For 10 crystals that contain fluorine, the mean nearest-neighbour distance, effective electron mass and band gap below were computed with r2SCAN+D4 using the unnamed code. Not all of these crystals need be makeable: such calculations do not show this, and some exist only on paper.

```
crystal             mean nearest-neighbour distance (Å)  electron mass (mₑ)  band gap (eV)
AsH4F (P6_3mc)                                   1.3198               0.603           5.65
RbPF6 (R-3)                                      1.7817               0.573           8.66
RbLiBrF (R3m)                                    2.6334               0.469           4.86
MgZnF4 (I4_1md)                                  1.9890               0.507           5.54
BaSrCu2S2F2 (P4mm)                               2.4468               0.518           2.02
Cs6TeSF2 (Fm-3m)                                 3.1025               0.289           2.64
RbAsF6 (R-3)                                     1.8898               0.867           6.69
H4NF (P6_3mc)                                    1.1425               0.633           6.58
CuHClF (R3m)                                     1.5443               0.395           1.46
Sr2NF (Fd-3m)                                    2.6105               0.402           1.77
```

Broadly, band gap and effective electron mass rise together, so a larger band gap usually means a larger effective electron mass. The trend fails for RbPF6 against H4NF. With the larger band gap (8.66 eV against 6.58 eV), RbPF6 has the smaller effective electron mass (0.573 mₑ against 0.633 mₑ).

The band gap hardly separates RbAsF6 (6.69 eV) from H4NF (6.58 eV), but the effective electron mass does: 0.867 mₑ against 0.633 mₑ. Of all entries, RbAsF6 has the largest effective electron mass, at 0.867 mₑ, while Cs6TeSF2 has the smallest, at 0.289 mₑ.